Computed volume per atom and lattice parameter b for crystals of space group Cm that contain tin

For 12 crystals of space group Cm that contain tin, the volume per atom and lattice parameter b were calculated with vdW-DF-C09 in SIESTA. The values are collected in the following table.

```
crystal	volume per atom (Å³)	b (Å)
SnPb	38.9	4.7732
SiSn4Pb3	35.9	4.6588
SiSn2Pb	32.9	4.5065
GeSnBi4Te8	32.6	4.3688
Si3Sn4Pb	30.2	4.3986
Si2GeSn5	30.0	4.3881
SiSn	27.4	4.2431
SiGe2Sn	25.6	4.1605
SnSeS	24.3	3.7932
TiSn2TeSeS4	24.2	3.6489
Ge2Sn2C	22.4	3.9419
Ni3Sn3Sb	17.9	4.0529
```

Among these crystals, SnPb has the largest lattice parameter b, at 4.7732 Å, and TiSn2TeSeS4 the smallest, at 3.6489 Å. Crystals with a larger lattice parameter b tend to have a larger volume per atom as well. The trend does not hold for Ni3Sn3Sb and SnSeS. Although the lattice parameter b of Ni3Sn3Sb is larger, at 4.0529 Å compared with 3.7932 Å, its volume per atom is smaller: 17.9 Å³ against 24.3 Å³. The mean lattice parameter b is 4.5843 Å among the 4 crystals that contain lead and 4.0747 Å among the others.